**Results for crystals of space group Pm-3m: mean nearest-neighbour distance, maximum zone-centre phonon frequency without LO shift and minimum optical phonon frequency**

Below are calculated values of mean nearest-neighbour distance, maximum zone-centre phonon frequency without LO shift and minimum optical phonon frequency for 9 crystals of space group Pm-3m. All calculations used HSE06 in the unnamed plane-wave code.

```
crystal   mean nearest-neighbour distance (Å)  max. phonon at Γ, no LO shift (cm⁻¹)  min. optical phonon at Γ (cm⁻¹)
CoPd3Si8                                 2.36                                402.79                           105.15
CaCd3O4                                  2.36                                402.84                           102.87
NiPd3Si8                                 2.39                                381.33                            63.84
MgSc3O                                   2.42                                407.56                           214.83
Lu3MgO                                   2.56                                349.30                           101.08
Y3MgN                                    2.64                                314.58                           115.03
Y4O                                      2.69                                233.55                           136.58
La3GaO                                   2.71                                371.60                            76.16
Al3InSe4                                 2.78                                184.19                            58.63
```

Crystals with a larger mean nearest-neighbour distance mostly have a lower maximum zone-centre phonon frequency without LO shift. MgSc3O departs from the tendency relative to CoPd3Si8: a larger mean nearest-neighbour distance (2.42 Å against 2.36 Å) with a higher maximum zone-centre phonon frequency without LO shift (407.56 cm⁻¹ against 402.79 cm⁻¹). La3GaO also runs against the tendency. Its mean nearest-neighbour distance is larger than that of Y3MgN (2.71 Å against 2.64 Å), yet its maximum zone-centre phonon frequency without LO shift is higher than that of Y3MgN (371.60 cm⁻¹ against 314.58 cm⁻¹).